# Data on point defects in crystals that contain aluminium: change in volume per atom, distance to the site's neighbours and density of states near the Fermi level

The table below lists the change in volume per atom, distance to the site's neighbours and density of states near the Fermi level of 10 point defects in crystals that contain aluminium, all calculated with PBEsol in the unnamed code.

| crystal | crystal structure | defect | change in volume (%) | mean distance to neighbours (Å) | DOS within 0.4 eV of the Fermi level (states/eV per atom) |
|---|---|---|---|---|---|
| AlRu | CsCl type | Ti-doped, cell of 32 atoms | 1.1 | 2.6962 | 0.667 |
| Al2CuO4 | spinel | Ag-doped, cell of 28 atoms | 2.8 | 2.0880 | 0.497 |
| Al5Mo | R-3c | Ga-doped, cell of 48 atoms | 0.0 | 2.7887 | 0.259 |
| TiAl | P4/mmm | Si-doped, cell of 32 atoms | −0.8 | 2.7709 | 0.840 |
| AlGa4P2N3 | R3m | 16.7% Si | 6.9 | 2.4126 | 0.098 |
| TiAlRu2 | P4/mmm | 25% Ag | 3.8 | 2.6831 | 0.374 |
| NbAl3 | I4/mmm | 20% Mn | −1.9 | 2.7592 | 0.190 |
| Al4CoNi3 | Im-3m | Sn-doped, cell of 32 atoms | 1.9 | 2.5469 | 0.545 |
| Al7Ni | I4/mmm | 3.57% Ga | 0.0 | 2.8322 | 0.347 |
| TiAl2 | I4_1/amd | Ge-doped, cell of 24 atoms | −0.4 | 2.8220 | 0.476 |

The distance to the site's neighbours ranges from 2.0880 Å for Ag-doped Al2CuO4 up to 2.8322 Å for Al7Ni with 3.57% Ga. The distance to the site's neighbours and the change in volume per atom tend to move in opposite directions: where the distance to the site's neighbours is larger, the change in volume per atom is mostly smaller. The tendency does not hold for every pair. Al7Ni with 3.57% Ga has the larger distance to the site's neighbours (2.8322 Å against 2.7592 Å for NbAl3 with 20% Mn), yet its change in volume per atom of 0.0 % is larger than that of NbAl3 with 20% Mn, at −1.9 %.